**Results for crystals that contain boron: formation energy, longitudinal speed of sound and estimated Vickers hardness**

The following table holds calculated formation energy, longitudinal speed of sound and estimated Vickers hardness for 10 crystals that contain boron. The calculations used PET-OMat-S and were run in UPET.

```
crystal    structure  formation energy (eV/atom)  longitudinal speed of sound (km/s)  estimated Vickers hardness (GPa)
Ga3B2P5          R3m                      -0.186                                 7.0                                10
Al2InB5N8      I-4m2                      -0.631                                10.0                                20
B6PN5             R3                      -0.777                                14.4                                45
B3AsP2          Pmm2                      -0.270                                 9.3                                21
AlBSb2           R3m                       0.309                                 4.8                                 6
Al2B3Sb5         R3m                       0.336                                 4.8                                 6
B7As2P3N2       Imm2                      -0.103                                 9.2                                18
Al5B2N7          R3m                      -1.134                                10.4                                15
B2PN           P-4m2                      -0.316                                12.4                                29
B4Sb2AsP          Pm                       0.152                                 6.9                                15
```

In most cases, where the longitudinal speed of sound is higher, the formation energy is lower. Compare B6PN5 and Al5B2N7: the first has the higher longitudinal speed of sound, 14.4 km/s against 10.4 km/s, but its formation energy is higher, -0.777 eV/atom against -1.134 eV/atom.